The table below lists the formation energy, density, volume per atom and band gap of 15 crystals that contain barium. All values were calculated with PBEsol using Quantum ESPRESSO.

```
crystal               formation energy (eV/atom)  density (g/cm³)  volume per atom (Å³)  band gap (eV)
Ba2Ni2S2OF2 (I4/mmm)                       -1.94             5.80                16.228           0.00
BaLiAs (P-6m2)                             -0.96             4.62                26.281           0.52
Ba4Si3GeO12 (P1)                           -2.86             4.64                16.073           4.17
Ba2FeCuO6 (Fm-3m)                          -1.72             6.75                12.061           0.00
Ba2SbCl (R-3m)                             -1.63             4.69                38.226           0.74
BaSrRh2O6 (P4/mmm)                         -1.62             7.05                12.411           0.00
BaSrScSbO6 (R3)                            -2.75             6.05                13.374           3.63
BaO2 (Cmmm)                                -1.84             5.70                16.440           1.97
Ba3SrNb2O9 (P-3m1)                         -3.00             5.95                15.426           3.02
BaLaPbPO6 (F-43m)                          -2.44             7.52                13.471           2.80
Cs2BaSnI6 (P4/m)                           -1.48             4.30                49.520           1.51
BaS2 (Immm)                                -1.45             3.82                29.201           0.76
Ba2Ti3PbO9 (Cmm2)                          -2.95             6.72                12.671           1.86
BaB6 (Pm-3m)                               -0.43             4.39                10.915           0.00
Ba4SeS3 (Pm-3m)                            -2.11             4.59                32.770           1.96
```

Among the crystals listed, BaB6 has the highest formation energy, at -0.43 eV/atom, whereas the lowest formation energy, -3.00 eV/atom, belongs to Ba3SrNb2O9. Crystals with a larger band gap tend to have a lower formation energy. The tendency does not hold for Cs2BaSnI6 and Ba2Ni2S2OF2. Here Cs2BaSnI6 has the larger band gap (1.51 eV, against 0.00 eV for Ba2Ni2S2OF2), but its formation energy, -1.48 eV/atom, is higher than the -1.94 eV/atom found for Ba2Ni2S2OF2. Another deviation is observed for BaS2 and Ba2FeCuO6. Of the two, the larger band gap belongs to BaS2, at 0.76 eV against 0.00 eV, whereas the formation energy of BaS2 is higher, at -1.45 eV/atom against -1.72 eV/atom. Averaged over the 9 crystals that contain oxygen, the formation energy amounts to -2.35 eV/atom. For the rest of the table the corresponding mean is -1.34 eV/atom.

Band gaps calculated with PBEsol are usually smaller than measured ones.